## Minimum direct gap and volume per atom of crystals of three elements

For 6 crystals of three elements, r2SCAN+SOC calculations in the unnamed code yield the minimum direct gap and volume per atom shown in the table.

```
crystal  structure  minimum direct gap (eV)  volume per atom (Å³)
Li2HfF6      P-31m                    8.347                10.855
LaAlO3        R-3c                    4.405                10.906
GaAlP2        P3m1                    1.952                20.414
ZnSiP2       I-42d                    1.551                18.914
GaAlAs2       P3m1                    1.194                22.820
GaAlSb2       P3m1                    0.379                29.144
```

The volume per atom ranges from 10.855 Å³ for Li2HfF6 up to 29.144 Å³ for GaAlSb2. A larger volume per atom usually goes with a smaller minimum direct gap in this set. Compare GaAlP2 and ZnSiP2. The volume per atom of GaAlP2 is larger, 20.414 Å³ against 18.914 Å³, yet its minimum direct gap of 1.952 eV is larger than the 1.551 eV of ZnSiP2. The 3 crystals that contain gallium have a mean volume per atom of 24.126 Å³, the others 13.558 Å³.